A computational survey of layer spacing, minimum direct gap and energy above the bulk in sheets that contain selenium

The layer spacing, minimum direct gap and energy above the bulk of 8 sheets that contain selenium were determined by HSE06+D3 calculations in VASP 6.6.1 and are presented below.

```
crystal        form  layer spacing (Å)  minimum direct gap (eV)  energy above the bulk (J/m²)
SbSe2      4 layers               5.09                    1.608                         0.304
BiSe2      2 layers               5.10                    1.951                         0.394
ZrSn3Se8   2 layers               6.38                    1.342                         0.226
Ga2Se5     2 layers               6.39                    2.460                         0.205
Al2Se5     2 layers               6.54                    2.476                         0.194
Mo4Se7S    2 layers               6.55                    1.958                         0.355
MgPSe3     2 layers               6.92                    3.080                         0.209
Mg2Al2Se5  2 layers              16.06                    2.247                         0.194
```

The minimum direct gap generally follows the layer spacing, being larger in crystals whose layer spacing is larger. A counterexample is given by Mo4Se7S and Ga2Se5. With a layer spacing of 6.55 Å, Mo4Se7S exceeds Ga2Se5 (6.39 Å) in this respect, but its minimum direct gap, 1.958 eV, is smaller than the 2.460 eV found for Ga2Se5. Likewise, Mg2Al2Se5 does not follow the trend when compared with Al2Se5: its layer spacing is larger (16.06 Å against 6.54 Å), whereas its minimum direct gap, at 2.247 eV, is smaller than the 2.476 eV of Al2Se5. The largest layer spacing in the table, 16.06 Å, belongs to Mg2Al2Se5, and the smallest, 5.09 Å, to SbSe2.